## Calculated mean nearest-neighbour distance and formation energy of crystals that contain indium

Listed are 6 crystals that contain indium with their mean nearest-neighbour distance and formation energy, as calculated by PET-OMAD-S in UPET.

<table>
<tr><th>crystal</th><th>mean nearest-neighbour distance (Å)</th><th>formation energy (eV/atom)</th></tr>
<tr><td>In6AsP5 (C222)</td><td>2.554</td><td>-0.20</td></tr>
<tr><td>Ga2In4Sb5As (P3m1)</td><td>2.688</td><td>-0.09</td></tr>
<tr><td>MgAlIn3CdS8 (R3m)</td><td>2.484</td><td>-0.83</td></tr>
<tr><td>GaInAs2 (C2/m)</td><td>2.696</td><td>-0.05</td></tr>
<tr><td>AlIn4BN6 (P3m1)</td><td>1.950</td><td>-0.14</td></tr>
<tr><td>Al3In3Sb5As (Pm)</td><td>2.653</td><td>-0.11</td></tr>
</table>

Values of the mean nearest-neighbour distance range from 1.950 Å for AlIn4BN6 to 2.696 Å for GaInAs2. On the whole, the mean nearest-neighbour distance is larger where the formation energy is higher, although the tendency is not strict. An exception is seen for AlIn4BN6 and In6AsP5: AlIn4BN6 has the higher formation energy of the two (-0.14 eV/atom against -0.20 eV/atom), yet its mean nearest-neighbour distance is smaller (1.950 Å against 2.554 Å).